Using revPBE as implemented in VASP 6.6.1, the minimum direct gap, volume per atom and density of 7 crystals that contain yttrium were calculated. The results are shown below.

| crystal | minimum direct gap (eV) | volume per atom (Å³) | density (g/cm³) |
|---|---|---|---|
| YSc2AlN4 (I4/mmm) | 0.5 | 11.95 | 4.548 |
| YAlO3 (R-3) | 4.9 | 11.72 | 4.644 |
| YScN2 (C2/m) | 0.7 | 13.39 | 5.018 |
| YSc2GaN4 (I4/mmm) | 0.6 | 12.27 | 5.152 |
| Y2O3 (P-3m1) | 4.4 | 14.01 | 5.352 |
| Y2GaInO6 (P-6m2) | 2.4 | 13.89 | 5.481 |
| YSc2InN4 (I4/mmm) | 0.7 | 13.01 | 5.579 |

The minimum direct gap does not follow the volume per atom in any clear way here. For the 3 crystals in the table that contain oxygen, the mean minimum direct gap comes to 3.9 eV. The remaining crystals have a mean of 0.6 eV. The minimum direct gap is largest for YAlO3 and smallest for YSc2AlN4, with values of 4.9 eV and 0.5 eV.